## Computed formation energy, density and volume per atom of crystals that contain cadmium

Calculations with SevenNet-0+D3(BJ), run in SevenNet, gave the formation energy, density and volume per atom of 9 crystals that contain cadmium, which are listed in the table. The mean atomic mass was taken from the chemical formula and was not calculated.

```
crystal          structure  formation energy (eV/atom)  density (g/cm³)  mean atomic mass (u)  volume per atom (Å³)
CdH2O2               P-3m1                       -1.11            4.806                  29.3                  10.1
ZnCdP2O6                R3                       -1.52            3.727                  33.6                  15.0
Mg2CdCl6             P-31m                       -1.78            2.918                  41.5                  23.6
MgCd2Cl6             P-31m                       -1.51            3.450                  51.3                  24.7
CdS            zinc blende                       -0.68            4.747                  72.2                  25.3
MnZnCd2Te4              Cm                       -0.29            5.595                 106.9                  31.7
Zn2CdHgTe2Se2         Cmm2                       -0.40            6.228                 107.1                  28.6
CdHg5S6                 Pm                       -0.28            6.980                 109.0                  25.9
MgCdHg2Te4              Pm                       -0.34            6.295                 131.0                  34.6
```

- In this set, the formation energy was highest for CdHg5S6, with -0.28 eV/atom, and lowest for Mg2CdCl6, with -1.78 eV/atom.
- The density and the formation energy mostly rose together: crystals with a higher density generally showed a higher formation energy.
- The tendency did not hold for CdH2O2 and CdS. Although the density of CdH2O2 was higher (4.806 g/cm³, compared with 4.747 g/cm³), its formation energy came out lower (-1.11 eV/atom, compared with -0.68 eV/atom).
- Splitting the table gave a mean formation energy of -0.34 eV/atom for the 3 crystals that contain mercury and of -1.15 eV/atom for the rest.